The following table gathers 7 point defects in crystals that contain selenium, together with their density of states near the Fermi level and change in volume per atom as calculated at the PBE+D3 level in CP2K 2026.2.

| crystal | crystal structure | defect | DOS within 0.4 eV of the Fermi level (states/eV per atom) | change in volume (%) |
|---|---|---|---|---|
| In2Sb2Te5Se | Cm | 20% Bi | 0.367 | 0.08 |
| Sn2TeSe2S | P3m1 | Bi-doped, −1% biaxial strain in the (0001) plane, cell of 24 atoms | 0.311 | 0.12 |
| GaSbTeSe2 | R3m | Bi-doped, cell of 35 atoms | 0.183 | 0.21 |
| Sn4Te3Se2S3 | Pm | Cl-doped, cell of 24 atoms | 0.277 | 0.47 |
| Cu3AsSe4 | I-42m | 8.33% Zn | 0.417 | 1.04 |
| Sn2TeSeS2 | P3m1 | Sb-doped, −0.75% biaxial strain in the (0001) plane, cell of 24 atoms | 0.287 | 2.92 |
| Ge2Se3S | P3m1 | Sb-doped, cell of 24 atoms | 0.361 | 3.50 |

Of all the crystals here, Cu3AsSe4 with 8.33% Zn has the highest density of states near the Fermi level (0.417 states/eV per atom), while Bi-doped GaSbTeSe2 has the lowest (0.183 states/eV per atom). Knowing the density of states near the Fermi level of a crystal here tells you little about its change in volume per atom, since the two show no clear connection. Although the density of states near the Fermi level of In2Sb2Te5Se with 20% Bi (0.367 states/eV per atom) is close to that of Sb-doped Ge2Se3S (0.361 states/eV per atom), the change in volume per atom is 0.08 % for In2Sb2Te5Se with 20% Bi and 3.50 % for Sb-doped Ge2Se3S.